Calculated effective hole mass, minimum direct gap and effective electron mass of crystals of three elements

For 9 crystals of three elements, the effective hole mass, minimum direct gap and effective electron mass were calculated with LDA using Elk, and the results are given in the table. Prior to these calculations, the structures were relaxed with PBE+D3(BJ).

| crystal | hole mass (mₑ) | minimum direct gap (eV) | electron mass (mₑ) |
|---|---|---|---|
| GaInS2 (P6_3mc) | 0.3 | 0.748 | 0.1 |
| Al2TeSe (R3m) | 0.3 | 1.133 | 0.3 |
| SrSnO2 (P4mm) | 0.7 | 1.273 | 0.5 |
| Ge2CO2 (I-4m2) | 0.6 | 1.307 | 0.3 |
| WMoSe4 (P-6m2) | 0.9 | 1.336 | 0.5 |
| ZrPI (P3m1) | 0.9 | 1.604 | 0.7 |
| Al4Se3S (P3m1) | 0.4 | 2.012 | 0.7 |
| Cd2BrCl3 (P3m1) | 1.0 | 2.572 | 0.3 |
| Mg2BrCl3 (P3m1) | 0.8 | 4.239 | 0.3 |

The largest minimum direct gap in the table is found for Mg2BrCl3 (4.239 eV), and the smallest minimum direct gap for GaInS2 (0.748 eV). A broad positive relation between minimum direct gap and effective hole mass is seen: the crystals with a larger minimum direct gap mostly show a larger effective hole mass. The tendency does not hold for Al4Se3S and SrSnO2. With a minimum direct gap of 2.012 eV, Al4Se3S exceeds SrSnO2 (1.273 eV), but its effective hole mass, 0.4 mₑ, is smaller than that of SrSnO2, 0.7 mₑ.